**Mean nearest-neighbour distance, band gap and electron affinity of films that contain yttrium**

For 10 films that contain yttrium, the mean nearest-neighbour distance, band gap and electron affinity below were calculated with PBEsol in Quantum ESPRESSO.

| crystal | crystal structure | film | mean nearest-neighbour distance (Å) | band gap (eV) | electron affinity (eV) |
|---|---|---|---|---|---|
| Y2AlGaN4(010) | Cm | 7.0 Å | 1.9499 | 1.6 | 2.102 |
| LaY3O6(010) | Cm | 5.5 Å | 2.1705 | 2.5 | 1.452 |
| YSc4N5(001) | I4/m | 4.6 Å | 2.1289 | 0.5 | 2.740 |
| Y2ScAlO6(11-20) | – | 8 Å, O at the surface | 1.9654 | 3.7 | 2.384 |
| Y2Si2O7(110) | C2/m | 16.1 Å | 1.7401 | 4.3 | 2.089 |
| YOF(100) | P4/nmm | 3.8 Å | 2.1313 | 4.3 | 1.471 |
| YAl2InN4(11-20) | R3m | 6.3 Å | 2.0149 | 0.5 | 3.762 |
| KYF4(11-20) | R-3m | 7.9 Å | 2.2360 | 6.5 | 1.160 |
| YN(001) | rock salt | 7.3 Å | 2.3506 | 0.2 | 2.995 |
| YTlBr4(010) | Cmmm | 20.9 Å | 2.8343 | 2.8 | 3.637 |

Crystals with a larger band gap mostly have a smaller electron affinity. One exception: Y2ScAlO6(11-20) has a larger band gap than LaY3O6(010) (3.7 eV against 2.5 eV), while its electron affinity is larger (2.384 eV against 1.452 eV).

Likewise, YTlBr4(010) has a larger band gap than Y2AlGaN4(010) (2.8 eV against 1.6 eV), while its electron affinity is larger: 3.637 eV against 2.102 eV. Averaged over the 4 crystals that contain oxygen, the electron affinity is 1.849 eV. The remaining crystals average 2.733 eV.